## A survey of films with (001) faces: computed electron affinity and ionisation energy

The following table reports calculated values of the electron affinity and ionisation energy for 10 films with (001) faces, obtained at the r2SCAN level in GPAW 26.7.0.

| crystal | crystal structure | film | electron affinity (eV) | ionisation energy (eV) |
|---|---|---|---|---|
| GaAs(001) | Pa-3 | 10.6 Å | 4.1 | 5.056 |
| CaMoO4(001) | I4_1/a | 11.3 Å | 4.1 | 7.713 |
| CdO(001) | rock salt | 14.1 Å | 4.8 | 4.998 |
| SrS(001) | rock salt | 17.9 Å | 1.8 | 4.767 |
| NaIO4(001) | I4_1/a | 11.7 Å | 5.5 | 8.600 |
| NbAlO4(001) | C2/m | 6.2 Å | 3.0 | 7.123 |
| NaBF4(001) | Cmcm | 3.4 Å | 1.1 | 9.568 |
| BaBr2(001) | Pnma | 9.9 Å | 1.6 | 6.865 |
| CuP2(001) | P2_1/c | 13.7 Å | 5.3 | 5.400 |
| PbF2(001) | Pnma | 11.5 Å | 1.8 | 6.589 |

Across the table, the electron affinity and the ionisation energy appear largely unrelated. Of the crystals in the table, NaBF4(001) has the highest ionisation energy, at 9.568 eV, while SrS(001) has the lowest, at 4.767 eV.